We calculated the density of states near the Fermi level and volume per atom of 11 crystals of space group P4/nmm. The method was r2SCAN, and the program was VASP. The results are in the table.

| crystal | DOS within 0.2 eV of the Fermi level (states/eV per atom) | volume per atom (Å³) |
|---|---|---|
| ZrS | 0.620 | 18.004 |
| InAuSn | 0.363 | 24.481 |
| PdSi | 0.229 | 14.222 |
| HfPdGe | 0.681 | 18.091 |
| ThSb2 | 0.372 | 29.811 |
| NaZnSb | 0.084 | 24.257 |
| ThIr2Si2 | 0.464 | 17.365 |
| CaCu2Sn2 | 0.382 | 21.017 |
| LaRh2As2 | 0.638 | 18.594 |
| ThPt2Ge2 | 0.359 | 19.057 |
| Cu2As | 0.318 | 13.994 |

The volume per atom was largest for ThSb2 (29.811 Å³) and smallest for Cu2As (13.994 Å³). Knowing the volume per atom did not help to predict the density of states near the Fermi level here. The two were not clearly related. InAuSn and NaZnSb had nearly the same volume per atom, 24.481 Å³ and 24.257 Å³. Their density of states near the Fermi level differed clearly: 0.363 states/eV per atom against 0.084 states/eV per atom.